For this table we took 12 crystals that contain nickel and ran MACE-MPA-0 calculations in MACE to get their maximum zone-centre phonon frequency without LO shift, volume per atom and minimum optical phonon frequency. The mean atomic mass was simply worked out from each formula and was not part of the calculated results.

```
crystal             max. phonon at Γ, no LO shift (cm⁻¹)  mean atomic mass (u)  volume per atom (Å³)  min. optical phonon at Γ (cm⁻¹)
GaFeNiPt (F-43m)                                  177.54                  94.8                  13.6                           107.31
FeCo2Ni4Pt (P-4m2)                                241.57                  75.4                  11.7                           118.36
NiPdSn4 (P4/mmm)                                  156.23                 106.7                  22.5                            60.11
TaGaNi3Cu3 (Pmmm)                                 225.51                  77.2                  12.5                            96.83
Ni2SiGe (Heusler)                                 215.51                  54.5                  12.2                            82.33
CdNi3C (Pm-3m)                                    437.60                  60.1                  11.5                           113.87
CoNiC2 (Amm2)                                     970.76                  35.4                   7.8                           -81.49
Cd2Co3Ni3C2 (P4mm)                                512.13                  60.2                  11.4                            83.50
Co4Ni5Pd (P4/m)                                   267.93                  63.6                  11.6                            34.91
FeNi3Pt4 (P-4m2)                                  235.58                 126.5                  13.7                            87.74
Ni2PdRuGe4 (Pm)                                   254.47                  76.9                  14.9                            87.36
NiF2 (P4_2/mnm)                                   468.85                  32.2                  11.3                            26.25
```

On the whole, mean atomic mass and volume per atom moved together here. Where the mean atomic mass was higher, the volume per atom was mostly larger. GaFeNiPt and Ni2PdRuGe4 were among the cases that broke the trend. With 94.8 u, GaFeNiPt had a mean atomic mass that was higher than the 76.9 u of Ni2PdRuGe4, and still its volume per atom of 13.6 Å³ was smaller than the 14.9 Å³ of Ni2PdRuGe4. Likewise, when we put Cd2Co3Ni3C2 next to Ni2SiGe, Cd2Co3Ni3C2 had the higher mean atomic mass at 60.2 u compared with 54.5 u, but for volume per atom it was the other way round from what the trend suggested, with 11.4 Å³ for Cd2Co3Ni3C2 being smaller than 12.2 Å³ for Ni2SiGe. NiPdSn4 stood out with the largest volume per atom of the set, 22.5 Å³, and CoNiC2 with the smallest volume per atom, 7.8 Å³. The 3 crystals that contain palladium had a mean volume per atom of 16.3 Å³, compared with 11.7 Å³ for the others.

When we listed the phonon frequencies, we gave imaginary ones a minus sign. So a negative value in that table meant the structure was not stable in this form.